The table below lists the density and volume per atom of 7 crystals that contain gold, all of which I calculated with PET-OMat-S in UPET.

```
crystal        structure  density (g/cm³)  volume per atom (Å³)
AuSn8Sb             C222             7.46                28.233
Li2AuBi            F-43m             8.81                19.774
CuAuSn2            P-31m             9.50                21.754
Zn2Au       antifluorite             9.52                19.050
Cu2AuPdSn2        P4/nmm            10.30                17.944
FeNiAuPt            Pmmm            14.79                14.222
AuPd             WC type            15.14                16.639
```

The volume per atom ranges from 14.222 Å³ for FeNiAuPt to 28.233 Å³ for AuSn8Sb. When I compared the density with the volume per atom, a higher density was most of the time linked to a smaller volume per atom. For CuAuSn2 and Li2AuBi, the relation is reversed. The density of CuAuSn2 is higher (9.50 g/cm³ against 8.81 g/cm³), but its volume per atom is larger (21.754 Å³ against 19.774 Å³). At first it seemed odd to me that CuAuSn2 is denser than Li2AuBi while having the larger volume per atom. The explanation is that the atoms in CuAuSn2 weigh 124.5 u on average, against 105.0 u for Li2AuBi, and density is mean atomic mass divided by volume per atom.